**Maximum atomic spin moment and density of states near the Fermi level across a set of crystals that contain nickel**

Here we look at 12 crystals that contain nickel. For each one, the table gives the maximum atomic spin moment and density of states near the Fermi level, calculated with WC using FLEUR. The crystal structures used here were relaxed beforehand with a different method, LDA.

| crystal | max. spin moment of an atom (μB) | DOS within 0.2 eV of the Fermi level (states/eV per atom) |
|---|---|---|
| Fe3Ni3Pt2 (P4mm) | 2.786 | 0.936 |
| Fe2Ni (I4/mmm) | 2.292 | 0.837 |
| FeNi (R-3m) | 2.201 | 1.056 |
| Fe7Ni (C2/m) | 2.115 | 1.083 |
| Fe2CoNi (P4/mmm) | 1.953 | 1.411 |
| Co5NiPd2 (P3m1) | 1.782 | 0.937 |
| Fe3NiB2 (Fmm2) | 1.777 | 0.882 |
| Co3Ni3Pt2 (P4mm) | 1.749 | 1.142 |
| Fe2CoNiB2 (Fmm2) | 1.436 | 1.047 |
| Al2Co2Ni (P3m1) | 1.145 | 1.214 |
| Cs2TlNiF6 (Fm-3m) | 0.972 | 0.219 |
| In2CoNi (P4/mmm) | 0.572 | 0.551 |

It is natural to ask whether the maximum atomic spin moment and the density of states near the Fermi level are linked. For the crystals in this table, there is no clear sign that they are. It helps to compare groups. Among the 7 crystals that contain iron, the maximum atomic spin moment averages 2.080 μB, whereas the remaining crystals average 1.244 μB. Of all the crystals in the table, Fe3Ni3Pt2 has the largest maximum atomic spin moment, at 2.786 μB, and In2CoNi has the smallest maximum atomic spin moment, at 0.572 μB.